Formation energy, lattice parameter a and density of crystals with the rock-salt structure

We start from a table of 9 crystals with the rock-salt structure. The columns give the formation energy, lattice parameter a and density, which were obtained from MACE-MPA-0 calculations run in MACE. Unlike the other columns, the mean atomic mass was not calculated with the method above but worked out from the formula.

| crystal | formation energy (eV/atom) | a (Å) | mean atomic mass (u) | density (g/cm³) |
|---|---|---|---|---|
| CaO | -3.096 | 4.83 | 28.04 | 3.301 |
| SrO | -2.859 | 5.20 | 51.81 | 4.902 |
| MgO | -2.834 | 4.26 | 20.15 | 3.471 |
| BaO | -2.594 | 5.59 | 76.66 | 5.828 |
| BeO | -2.388 | 3.65 | 12.51 | 3.405 |
| YAs | -1.557 | 5.84 | 81.91 | 5.453 |
| NbN | -0.929 | 4.45 | 53.46 | 8.056 |
| NiH | -0.093 | 3.73 | 29.85 | 7.666 |
| NiSi | 0.001 | 4.72 | 43.39 | 5.470 |

- The formation energy ranges from -3.096 eV/atom for CaO up to 0.001 eV/atom for NiSi.
- Comparing the columns, crystals with a higher density mostly have a higher formation energy as well.
- An exception appears with SrO and BeO. Although SrO has the higher density (4.902 g/cm³ against 3.405 g/cm³), its formation energy of -2.859 eV/atom is lower than the -2.388 eV/atom of BeO.
- In the sequence BeO -2.388 eV/atom, MgO -2.834 eV/atom, CaO -3.096 eV/atom, SrO -2.859 eV/atom, BaO -2.594 eV/atom, only one element is replaced by the next one down its group, but the formation energy changes direction along the way.